Computed density and volume per atom of crystals of space group R-3m

Using MACE with MACE-MPA-0, I obtained density and volume per atom for 14 crystals of space group R-3m. These are listed in the table. The mean atomic mass is not a result of the calculations. It follows directly from the formula.

```
crystal     mean atomic mass (u)  density (g/cm³)  volume per atom (Å³)
Li2FeIrO4                     41            6.773                 9.989
Li2Mn3CuO8                    26            4.208                10.434
ZnBe                          37            5.695                10.845
Nb2CN                         53            7.846                11.207
LiSbO2                        40            5.127                13.013
K2TaNbO6                      45            5.628                13.220
Al3Ru                         46            4.952                15.259
AlMo3                         79            8.468                15.434
NdCuO2                        60            5.672                17.550
KLaO2                         53            4.544                19.186
LiDySe2                       82            5.811                23.388
Y4InAgHg2                    122            7.909                25.706
SnPb4Se5                     134            7.509                29.685
Sn5Te4Se                     118            6.213                31.616
```

The largest value of volume per atom in this set, 31.616 Å³, is that of Sn5Te4Se. The smallest, 9.989 Å³, is that of Li2FeIrO4. Crystals with a larger volume per atom mostly have a higher mean atomic mass as well. An exception is ZnBe: its volume per atom (10.845 Å³) is larger than that of Li2FeIrO4 (9.989 Å³), yet its mean atomic mass (37 u) is lower than that of Li2FeIrO4 (41 u). I separated the 3 crystals that contain selenium from the rest. Their mean volume per atom is 28.230 Å³, that of the rest 14.713 Å³.